The following table gathers 14 films that contain aluminium, together with their surface energy, work function, band gap and density of states near the Fermi level as calculated at the PBE level in the unnamed plane-wave code.

| crystal | crystal structure | film | surface energy (J/m²) | work function (eV) | band gap (eV) | DOS within 0.2 eV of the Fermi level (states/eV per atom) |
|---|---|---|---|---|---|---|
| AlAg(11-20) | R-3m | 7.4 Å | 0.8 | 4.35 | 0.0 | 0.3 |
| VAl3(100) | I4/mmm | 7.5 Å | 1.9 | 4.40 | 0.0 | 0.8 |
| Al6Co(100) | C2/m | 8.6 Å | 0.9 | 4.12 | 0.0 | 0.5 |
| Li5Al4(11-20) | P-3m1 | 6.7 Å | 0.8 | 4.00 | 0.0 | 0.4 |
| AlNiCu(010) | Cm | 5.5 Å | 1.6 | 4.32 | 0.0 | 0.5 |
| AlRu(110) | CsCl type | 4.2 Å | 2.4 | 4.70 | 0.0 | 1.6 |
| Y2AlSi2(100) | Immm | 12.2 Å | 1.4 | 3.58 | 0.0 | 0.6 |
| ZrAl3(100) | I4/mmm | 8.0 Å | 1.7 | 4.24 | 0.0 | 0.5 |
| AlIn6(100) | C2/m | 17.5 Å | 0.3 | 3.87 | 0.0 | 0.5 |
| Zr2Al(101) | I4/mcm | 8.5 Å | 1.6 | 3.65 | 0.0 | 1.2 |
| TiAl(110) | P4/mmm | 16.0 Å | 1.6 | 4.04 | 0.0 | 1.0 |
| MnAl2Ni(110) | P4/mmm | 9.9 Å | 1.8 | 4.65 | 0.0 | 0.6 |
| AlAu(100) | P2_1/m | 12.8 Å | 1.1 | 4.34 | 0.0 | 0.3 |
| AlCu(001) | C2/m | 21.6 Å | 1.0 | 4.43 | 0.0 | 0.3 |

There is a general tendency in the table for the surface energy to increase as the density of states near the Fermi level increases. Not every pair follows the trend. Compare AlIn6(100) and AlAu(100): the density of states near the Fermi level is 0.5 states/eV per atom for AlIn6(100) and 0.3 states/eV per atom for AlAu(100), while the surface energy is 0.3 J/m² and 1.1 J/m², so here the surface energy is lower for the crystal whose density of states near the Fermi level is higher. As for the surface energy, the two ends of the range are marked by AlRu(110) with 2.4 J/m² and by AlIn6(100) with 0.3 J/m².